Below are the minimum direct gap and electron affinity of 8 films that contain scandium. They come from LDA calculations in CP2K. We used structures relaxed with PBEsol.

\begin{tabular}{lrrrr}
\hline
crystal & crystal structure & film & minimum direct gap (eV) & electron affinity (eV) \\
\hline
YScIn2N4(11-20) & R-3m & 6.7 Å & 0.28 & 4.110 \\
ScInN2(010) & C2/m & 6.5 Å & 0.31 & 4.413 \\
YScInN3(110) & I4mm & 9.3 Å & 0.86 & 3.203 \\
Sc3AlN4(010) & C2/m & 7.7 Å & 0.52 & 3.252 \\
Sc2AlN3(100) & Cmc2\_1 & 16.0 Å & 0.87 & 2.145 \\
Sc3In2N5(110) & I4/mmm & 4.5 Å & 0.63 & 3.875 \\
Y2ScAlO6(11-20) & P-6m2 & 5.3 Å & 2.96 & 2.245 \\
Sc3AlInN5(110) & I4mm & 4.4 Å & 0.68 & 3.448 \\
\hline
\end{tabular}

The minimum direct gap largely runs against the electron affinity. Crystals with a larger electron affinity mostly show a smaller minimum direct gap. Compare ScInN2(010) with YScIn2N4(11-20). The electron affinity of ScInN2(010) is larger, at 4.413 eV against 4.110 eV. But its minimum direct gap is larger, at 0.31 eV against 0.28 eV. The 5 crystals that contain indium have a mean electron affinity of 3.810 eV. The others have a mean of 2.547 eV. The largest electron affinity in the table belongs to ScInN2(010) (4.413 eV). The smallest electron affinity belongs to Sc2AlN3(100) (2.145 eV).